Crystals of space group P-3m1 that contain carbon: lattice parameter a and transverse speed of sound

Below are calculated lattice parameter a and transverse speed of sound for 18 crystals of space group P-3m1 that contain carbon. Method: SevenNet-l3i5, program: SevenNet.

| crystal | a (Å) | transverse speed of sound (km/s) |
|---|---|---|
| TiAl4C4 | 3.29 | 5.7 |
| CaAl2C2 | 3.47 | 5.5 |
| HfAl4C4 | 3.34 | 4.8 |
| HfV2C3 | 3.09 | 4.3 |
| HfNb2C3 | 3.21 | 4.2 |
| HfTi2CN2 | 3.12 | 4.2 |
| Hf3Nb3Al6C10 | 3.30 | 4.1 |
| Ti3Nb3Al2C4 | 3.12 | 4.0 |
| Zr2TaC2N | 3.26 | 3.8 |
| HfNbC2 | 3.20 | 3.8 |
| ZrHf2C2N | 3.29 | 3.6 |
| Hf3Ta3Al6C10 | 3.30 | 3.6 |
| TaNbC2 | 3.15 | 3.6 |
| TaMoC2 | 3.06 | 3.3 |
| Hf2TaC2N | 3.23 | 3.2 |
| ZrAlWC | 3.21 | 2.5 |
| Hf4Al2CN | 3.27 | 2.5 |
| Dy2CF2 | 3.67 | 2.4 |

There is no clear trend linking transverse speed of sound to lattice parameter a among these crystals.